Using VASP 6.6.1 with PBE, we computed the lattice parameter a and static permittivity of 10 crystals of space group P31m, and the table reports the results.

\begin{tabular}{lrr}
\hline
crystal & a (Å) & static relative permittivity \\
\hline
AlB5N6 & 4.615 & 8.03 \\
ZnBe5O6 & 4.871 & 8.22 \\
Li3Al2GaO6 & 5.359 & 8.51 \\
Si5GeC6 & 5.398 & 10.70 \\
Si5SnC6 & 5.493 & 11.34 \\
Al5InN6 & 5.540 & 9.54 \\
Al3Ga2InN6 & 5.593 & 10.13 \\
Al5GaP6 & 6.730 & 10.85 \\
Al5InP6 & 6.814 & 11.03 \\
Al5InAs6 & 7.090 & 12.35 \\
\hline
\end{tabular}

Crystals with a higher static permittivity tend to have a larger lattice parameter a as well, although the trend is not strict. An example that departs from the trend is Si5GeC6. Its static permittivity of 10.70 lies above the 9.54 of Al5InN6, yet its lattice parameter a is smaller: 5.398 Å against 5.540 Å.